A table of effective hole mass and effective electron mass for crystals of three elements

We used GPAW with LDA to calculate the effective hole mass and effective electron mass of 13 crystals of three elements. The table shows what came out. The structures we used were relaxed beforehand with a different method, r2SCAN. The mean atomic mass column is simply worked out from each formula.

```
crystal   structure  hole mass (mₑ)  electron mass (mₑ)  mean atomic mass (u)
Zn2TeSe        P3m1            0.18                0.07                 84.33
Zn2SeS         P3m1            0.30                0.12                 60.45
ZnCd3S4          Cm            0.31                0.11                 66.36
RbTaN2         R-3m            0.34                0.43                 73.61
Ga2CdS4        Ama2            0.51                0.21                 54.30
AlBN2        Pca2_1            0.67                0.67                 16.45
HfSiC2         P3m1            0.90                0.34                 57.65
YAlAs2         P3m1            1.24                0.11                 66.43
AlInS3           Cc            1.31                0.27                 47.60
Ti3Si5C8        P-4            1.41                0.68                 23.76
GeSnO4      P-42_1m            1.42                0.20                 42.56
KClO3           R3m            2.41                1.08                 24.51
CsHF2        I4/mcm            2.51                0.48                 42.98
```

Of all the crystals in the table, CsHF2 has the largest effective hole mass (2.51 mₑ) and Zn2TeSe the smallest (0.18 mₑ). Most of the time, the crystals whose mean atomic mass is higher are the ones whose effective hole mass is smaller. CsHF2 and AlBN2 depart from this pattern. The mean atomic mass is higher for CsHF2 (42.98 u) than for AlBN2 (16.45 u), yet the effective hole mass of CsHF2, at 2.51 mₑ, is larger than the 0.67 mₑ found for AlBN2.